The table below lists the formation energy, band gap and bulk modulus of 12 crystals of space group R3, as calculated with PBE in the unnamed code.

| crystal | formation energy (eV/atom) | band gap (eV) | bulk modulus (GPa) |
|---|---|---|---|
| Y3GaO6 | -3.04 | 4.097 | 139.9 |
| LaAl3O6 | -2.99 | 4.585 | 180.0 |
| YScAlBiO6 | -2.68 | 2.650 | 145.7 |
| Mg2TiGeO6 | -2.50 | 3.191 | 162.6 |
| ScAlIn2O6 | -2.33 | 2.562 | 170.0 |
| LaGaBi2O6 | -1.81 | 2.534 | 91.5 |
| Ga3InO6 | -1.71 | 1.876 | 179.3 |
| Y3Au3Se4S2 | -1.07 | 0.000 | 40.9 |
| Y3Au3Se5S | -1.04 | 0.000 | 35.9 |
| Co3IrSi4 | -0.58 | 0.000 | 224.7 |
| TaWMoN3 | -0.51 | 0.000 | 351.4 |
| Co4SiGe3 | -0.28 | 0.000 | 167.5 |

- Crystals with a higher formation energy are generally found to have a smaller band gap, although the trend is not followed in every case.
- Exceptions do occur. For LaAl3O6, a formation energy of -2.99 eV/atom is found together with a band gap of 4.585 eV, and for Y3GaO6, a formation energy of -3.04 eV/atom together with a band gap of 4.097 eV. Thus LaAl3O6 has the higher formation energy, but its band gap is larger.
- Averaged over the 7 crystals that contain oxygen, the band gap comes to 3.071 eV, against 0.000 eV for the crystals that do not.